### Calculated density of states near the Fermi level and work function of films with (100) faces

The table below lists the density of states near the Fermi level and work function of 9 films with (100) faces, as calculated with PBEsol in SIESTA. All structures entered the calculations in the form obtained from an earlier relaxation with PBE.

```
crystal        crystal structure    film  DOS within 0.2 eV of the Fermi level (states/eV per atom)  work function (eV)
PtMo(100)                   Pmma   6.8 Å                                                       1.20                4.99
Ni4ReMo(100)                C2/m  11.5 Å                                                       0.98                4.69
ZrTiN(100)                Pmn2_1   6.4 Å                                                       0.96                2.59
Al2NiPt(100)              Pmn2_1   4.1 Å                                                       0.51                4.63
HfTiN2(100)               P4/nmm   4.7 Å                                                       0.51                3.15
TaNi3(100)                  Pmmn   6.4 Å                                                       0.46                4.68
CoNi2Si6(100)             I4/mmm   3.8 Å                                                       0.43                4.42
HfAl3(100)                I4/mmm  10.0 Å                                                       0.41                4.05
NiSi(100)                   Pnma  10.3 Å                                                       0.41                4.72
```

In this table, the work function and the density of states near the Fermi level show no clear relation to each other. For Ni4ReMo(100) and NiSi(100), the work functions are nearly equal (4.69 eV, 4.72 eV), whereas the densities of states near the Fermi level, 0.98 states/eV per atom and 0.41 states/eV per atom, differ markedly.